Each of the 14 crystals of space group Cmmm that contain tungsten in the table has its Poisson's ratio and shear modulus listed, as calculated with PET-MAD-S 1.6 in UPET.

```
crystal  Poisson's ratio  shear modulus (GPa)
W2MoSe9            0.337                   24
NbW3               0.285                  100
TaNb3W4            0.314                   70
TaWMo4             0.277                   97
W3S7O2             0.258                   58
Nb2WMo             0.324                   64
NbWO4              0.315                  107
W2MoS9             0.293                   38
TiAl6W             0.196                  102
TaW3               0.291                  102
WMo                0.281                  111
CrW2O9             0.231                  112
Hf2W               0.370                   33
WMoSi4             0.156                  176
```

For the shear modulus, the two ends of the table are W2MoSe9 at 24 GPa and WMoSi4 at 176 GPa. The shear modulus and the Poisson's ratio tend to move in opposite directions: a higher shear modulus usually comes with a lower Poisson's ratio. The tendency does not hold for NbWO4 and W3S7O2. The shear modulus of NbWO4 is higher, at 107 GPa against 58 GPa, but its Poisson's ratio is higher: 0.315 against 0.258. NbW3 and TiAl6W have nearly the same shear modulus (100 GPa and 102 GPa) but clearly different Poisson's ratios: 0.285 and 0.196.